Table: density and volume per atom, crystals that contain potassium

Calculated density and volume per atom for 14 crystals that contain potassium (MACE-MPA-0, MACE 0.3.16). Mean atomic mass comes straight from the formula, not from the calculations.

```
crystal                    mean atomic mass (u)  density (g/cm³)  volume per atom (Å³)
KIn2AgSe4 (I-4)                              87              4.5                  32.0
KBiS2 (R-3m)                                 78              4.6                  27.9
K3MoBr6 (Fm-3m)                              69              3.1                  37.2
KGa9Co2 (P6/mmm)                             65              6.0                  18.0
KZn4BiO3 (P-6m2)                             62              5.3                  19.3
Rb2KTa2NbO9 (P3m1)                           54              6.5                  13.7
KTaO3 (R3m)                                  54              6.8                  13.1
KTaO3 (cubic perovskite)                     54              6.8                  13.1
KCdCl3 (cubic perovskite)                    52              2.9                  29.2
KLiTe2H2 (Pm)                                51              2.9                  28.9
K2TlRuF6 (Fm-3m)                             50              4.2                  19.5
K2SrSnCl6 (P4/mmm)                           50              2.3                  35.8
K2BrCl (R-3m)                                48              2.3                  35.1
K2NbCuO4 (P-6m2)                             37              3.8                  16.3
```

- Where the volume per atom is larger, the density tends to be lower.
- Against the trend, KBiS2 has a density of 4.6 g/cm³, higher than the 3.8 g/cm³ of K2NbCuO4, even though its volume per atom of 27.9 Å³ is larger than the 16.3 Å³ of K2NbCuO4.
- The larger volume per atom of KBiS2 would lower its density, but its average atomic mass of 78 u, against 37 u for K2NbCuO4, more than makes up for it. Hence KBiS2 is the denser.
- The 5 crystals that contain oxygen have a mean volume per atom of 15.1 Å³, the others one of 29.3 Å³.

These calculations do not show whether all of these crystals can be made. Some exist only on paper.